**Calculated values: maximum atomic spin moment and maximum gap near the Fermi level of point defects in crystals that contain molybdenum**

For 9 point defects in crystals that contain molybdenum, the maximum atomic spin moment and maximum gap near the Fermi level given below were calculated with r2SCAN using VASP. All structures had been relaxed with PBEsol prior to the calculations reported here.

| crystal | crystal structure | defect | max. spin moment of an atom (μB) | max. gap near the Fermi level (eV) |
|---|---|---|---|---|
| BaSrNiMoO6 | F-43m | Al-doped, cell of 40 atoms | 1.7 | 1.7 |
| WMoO6 | Cmm2 | 4.17% N | 0.5 | 0.6 |
| Sr2NiMoO6 | I4/m | In-doped, cell of 40 atoms | 1.6 | 1.5 |
| WMoTe2S2 | – | 25% V, sheet | 0.7 | 0.7 |
| Mo4Se7S | – | Mo vacancy (next to 6 Se), sheet, cell of 35 atoms | 0.3 | 0.6 |
| CsAlMo2O8 | P-3m1 | Al-on-Mo antisite, cell of 36 atoms | 0.9 | 3.4 |
| Zr2WMoO10 | Cm | 10% N | 0.5 | 0.9 |
| MoPO5 | P4/n | Si-doped, cell of 28 atoms | 0.7 | 2.1 |
| MnMoO4 | P2/c | Fe-doped, cell of 24 atoms | 4.3 | 0.3 |

Across the table, the maximum gap near the Fermi level and the maximum atomic spin moment vary without a recognizable connection. The maximum atomic spin moment ranges from 0.3 μB for the Mo vacancy in Mo4Se7S to 4.3 μB for Fe-doped MnMoO4.